Computed density of states near the Fermi level and lattice parameter a of selected crystals of space group F-43m that contain platinum

Listed below are 9 crystals of space group F-43m that contain platinum together with their density of states near the Fermi level and lattice parameter a. All values were obtained from LDA calculations performed in SIESTA 5.4.2.

\begin{tabular}{lrr}
\hline
crystal & DOS within 0.2 eV of the Fermi level (states/eV per atom) & a (Å) \\
\hline
TiCu4Pt & 0.4 & 6.630 \\
LiCdPtSn & 0.2 & 6.458 \\
CuAgPtSn & 0.3 & 6.299 \\
Mg2GaPt & 0.3 & 6.305 \\
Li2InPt & 0.3 & 6.244 \\
LiAlPtSn & 0.2 & 6.325 \\
Li2AlPt & 0.3 & 5.942 \\
LiAgPtSn & 0.3 & 6.353 \\
LiMgPtSn & 0.3 & 6.382 \\
\hline
\end{tabular}

Of the crystals listed, TiCu4Pt has the largest lattice parameter a (6.630 Å) and Li2AlPt the smallest (5.942 Å). The density of states near the Fermi level does not follow the lattice parameter a in any evident way within this set. Although their lattice parameter a is almost equal, 6.299 Å for CuAgPtSn and 6.325 Å for LiAlPtSn, the density of states near the Fermi level differs markedly: 0.3 states/eV per atom against 0.2 states/eV per atom.